The table below lists the outward shift of the neighbours and maximum shift of a host atom of 10 point defects in crystals that contain tellurium, calculated with Stillinger-Weber in LAMMPS.

| crystal | crystal structure | defect | mean outward shift of neighbours (Å) | max. shift of a host atom (Å) |
|---|---|---|---|---|
| ZnCd3Te2Se2 | P3m1 | Cd-on-Se antisite (next to 1 Cd and 3 Zn), cell of 32 atoms | 0.2 | 0.169 |
| Zn5Te3Se2 | R3m | Te-on-Se antisite (site 1 of 2), cell of 30 atoms | 0.1 | 0.140 |
| ZnCdTeSe | R3m | Te-on-Se antisite, cell of 28 atoms | 0.1 | 0.145 |
| Cd6TeSe2S3 | Cm | Cd vacancy (site 6 of 6), cell of 35 atoms | 0.0 | 0.066 |
| Zn3CdHg2Te6 | P3m1 | Cd-on-Hg antisite (site 2 of 2), cell of 36 atoms | 0.0 | 0.010 |
| Cd5HgTe3S3 | Pm | Te vacancy (site 2 of 3), cell of 23 atoms | −0.1 | 0.122 |
| ZnTe | I-4m2 | Zn-on-Te antisite, +1.2% biaxial strain in the (001) plane, cell of 32 atoms | −0.1 | 0.072 |
| Zn2TeS | R3m | Zn-on-Te antisite, cell of 28 atoms | −0.1 | 0.111 |
| HgZnTe2 | R3m | Zn vacancy, +2.4% biaxial strain in the (0001) plane, cell of 27 atoms | −0.3 | 1.103 |
| Zn5TeSeS3 | R3m | S vacancy (site 3 of 3), cell of 29 atoms | −0.4 | 1.373 |

At the top of the maximum shift of a host atom range sits the S vacancy in Zn5TeSeS3 with 1.373 Å. At the bottom is the Cd-on-Hg antisite in Zn3CdHg2Te6 with 0.010 Å. Across these crystals, maximum shift of a host atom shows no clear dependence on outward shift of the neighbours.